**On the maximum shift of a host atom, outward shift of the neighbours and density of states near the Fermi level of point defects in crystals that contain lithium**

For 9 point defects in crystals that contain lithium, the maximum shift of a host atom, outward shift of the neighbours and density of states near the Fermi level were computed with VASP using PBEsol. The values are collected in the table below.

```
crystal     crystal structure                                                                      defect  max. shift of a host atom (Å)  mean outward shift of neighbours (Å)  DOS within 0.4 eV of the Fermi level (states/eV per atom)
LiTiS2                  P-3m1                                                 S vacancy, cell of 35 atoms                           0.34                                 0.212                                                        0.5
LiYAgP2                  Pmmm                                          Y-on-Li antisite, cell of 30 atoms                           0.23                                 0.142                                                        0.3
LiAl2Rh                I4/mmm  Al-on-Li antisite, +2% biaxial strain in the (001) plane, cell of 32 atoms                           0.10                                 0.021                                                        0.4
Li2ZnPd4Sn               R-3m                                         Sn-on-Zn antisite, cell of 32 atoms                           0.08                                 0.060                                                        0.4
LiGa2Cd                  P2/m                           Ga-on-Cd antisite (site 2 of 2), cell of 24 atoms                           0.06                                −0.028                                                        0.3
LiMnAs                 P4/nmm                                         Li-on-Mn antisite, cell of 24 atoms                           0.06                                 0.056                                                        0.2
Li2GaRh                 I-4m2  Rh-on-Ga antisite, −3% biaxial strain in the (001) plane, cell of 32 atoms                           0.05                                −0.010                                                        0.4
Li2AlAg                 F-43m                 Ag-on-Li antisite (next to 4 Al and 4 Li), cell of 32 atoms                           0.04                                −0.017                                                        0.3
LiInCuAu                F-43m                                         Cu-on-Li antisite, cell of 32 atoms                           0.02                                −0.016                                                        0.3
```

Of the crystals listed, the S vacancy in LiTiS2 has the largest outward shift of the neighbours, at 0.212 Å, and the Ga-on-Cd antisite in LiGa2Cd the smallest, at −0.028 Å. A larger outward shift of the neighbours generally goes along with a larger maximum shift of a host atom in this table. A comparison of the Cu-on-Li antisite in LiInCuAu with the Ga-on-Cd antisite in LiGa2Cd runs the other way. With −0.016 Å against −0.028 Å, the outward shift of the neighbours of the Cu-on-Li antisite in LiInCuAu is larger, while its maximum shift of a host atom, 0.02 Å against 0.06 Å, is smaller.